This table holds calculated values of the mean nearest-neighbour distance and density for 7 crystals of space group I4/mmm, obtained with PET-OMAD-S in UPET 0.3.1. The formula fixes the mean atomic mass, so this column does not depend on the calculations.

| crystal | mean atomic mass (u) | mean nearest-neighbour distance (Å) | density (g/cm³) |
|---|---|---|---|
| Pt5Rh3 | 160.5 | 2.730 | 18.5 |
| Nb3Au2 | 134.5 | 2.825 | 13.0 |
| SnPb4Se2S3 | 120.2 | 2.931 | 7.5 |
| YGaIn2N4 | 55.5 | 2.162 | 7.5 |
| ZnCd3Se2S2 | 78.1 | 2.645 | 6.4 |
| ScCo2Si2 | 43.8 | 2.352 | 5.5 |
| LaSc3N4 | 41.2 | 2.274 | 5.2 |

The mean nearest-neighbour distance and the mean atomic mass largely go together: a larger mean nearest-neighbour distance usually comes with a higher mean atomic mass. The tendency does not hold for SnPb4Se2S3 and Pt5Rh3. With 2.931 Å against 2.730 Å, SnPb4Se2S3 has the larger mean nearest-neighbour distance, yet its mean atomic mass is lower: 120.2 u against 160.5 u. The mean nearest-neighbour distance ranges from 2.162 Å for YGaIn2N4 to 2.931 Å for SnPb4Se2S3.